## Crystals that contain molybdenum: calculated minimum direct gaps

The table lists the minimum direct gaps of 8 crystals that contain molybdenum, calculated with LDA (VWN) in FLEUR. Geometries were taken from a prior relaxation with rev-vdW-DF2. The mean atomic mass follows from the formula alone and was not calculated.

```
crystal,structure,mean atomic mass (u),minimum direct gap (eV)
WMoTe2SeS,P3m1,107.7,0.84
WMoS4,P-3m1,68.0,1.49
WMoTe2Se2,P3m1,115.5,1.12
Mo2Te3Se,P3m1,108.9,0.84
MoS2,R3m,53.4,1.73
Mo2Se3S,P3m1,76.8,1.15
MoSe2,P6_3/mmc,84.6,1.42
MoS2,P6_3/mmc,53.4,1.66
```

The data show a tendency for the minimum direct gap to be smaller in crystals whose mean atomic mass is higher. WMoTe2Se2 and WMoTe2SeS depart from this tendency. WMoTe2Se2 has the higher mean atomic mass (115.5 u against 107.7 u), yet its minimum direct gap (1.12 eV) is larger than that of WMoTe2SeS (0.84 eV). Separating the 3 crystals that contain tellurium from the others gives mean minimum direct gap values of 0.93 eV and 1.49 eV, respectively.